## Table of formation energy, estimated Vickers hardness, mean nearest-neighbour distance and transverse speed of sound for crystals of four elements

Ran 8 crystals of four elements in UPET 0.3.1 with PET-OMat-S. The table lists the resulting formation energy, estimated Vickers hardness, mean nearest-neighbour distance and transverse speed of sound.

| crystal | formation energy (eV/atom) | estimated Vickers hardness (GPa) | mean nearest-neighbour distance (Å) | transverse speed of sound (km/s) |
|---|---|---|---|---|
| Al3In5Sb6P2 (Pm) | -0.15 | 4 | 2.633 | 2.22 |
| In4SbAs2P (P-42m) | -0.18 | 4 | 2.668 | 2.17 |
| GaIn3SbP3 (Pmm2) | -0.19 | 4 | 2.540 | 2.40 |
| AlGa2SbAs2 (Imm2) | -0.27 | 5 | 2.536 | 2.67 |
| AlGa5As5N (Pm) | -0.29 | 6 | 2.310 | 2.89 |
| AlGa4P3N2 (R3m) | -0.34 | 8 | 2.149 | 3.58 |
| Al4SbAsP2 (I-4) | -0.44 | 6 | 2.439 | 3.46 |
| Al2GaIn2N5 (Imm2) | -0.61 | 13 | 1.964 | 3.96 |

For formation energy, Al3In5Sb6P2 is at the top with -0.15 eV/atom and Al2GaIn2N5 at the bottom with -0.61 eV/atom. Most crystals here follow one pattern. The higher the formation energy, the lower the transverse speed of sound. A few break it.

Compare Al3In5Sb6P2 and In4SbAs2P. Al3In5Sb6P2 has the higher formation energy, -0.15 eV/atom against -0.18 eV/atom. But its transverse speed of sound is higher, 2.22 km/s against 2.17 km/s. Split the table. The 5 crystals that contain antimony have a mean formation energy of -0.25 eV/atom. The remaining ones have -0.41 eV/atom.